This table covers 11 crystals that contain tungsten. For each it gives effective hole mass and minimum direct gap, as calculated with r2SCAN using VASP. The crystal structures used here were relaxed beforehand with PBEsol.

```
crystal          hole mass (mₑ)  minimum direct gap (eV)
BaSrWMoO8 (I-4)            2.77                     4.49
NaInW2O8 (P2)              2.54                     3.49
Li2HfWO6 (P4/m)            1.78                     2.62
NbVWO8 (Cm)                2.15                     2.21
Ba2WPbO6 (I4/m)            0.41                     2.18
WSb2O6 (Aea2)              1.86                     1.33
WS3 (P2_1/c)               1.47                     1.09
AlCuW2O8 (C2/c)            2.70                     1.08
Cr2WSi6 (C222)             0.76                     0.65
LiLaW2Se8 (I-4)            1.02                     0.59
WSnS5 (C2)                 0.29                     0.36
```

BaSrWMoO8 has the largest minimum direct gap in the table, 4.49 eV. WSnS5 has the smallest minimum direct gap, 0.36 eV. Crystals with a larger minimum direct gap mostly have a larger effective hole mass too. Compare Li2HfWO6 and AlCuW2O8. The minimum direct gap is larger for Li2HfWO6 (2.62 eV) than for AlCuW2O8 (1.08 eV). The effective hole mass is smaller for Li2HfWO6 (1.78 mₑ) than for AlCuW2O8 (2.70 mₑ). Calculations of this kind do not show whether all of these crystals can be made. Some exist only on paper.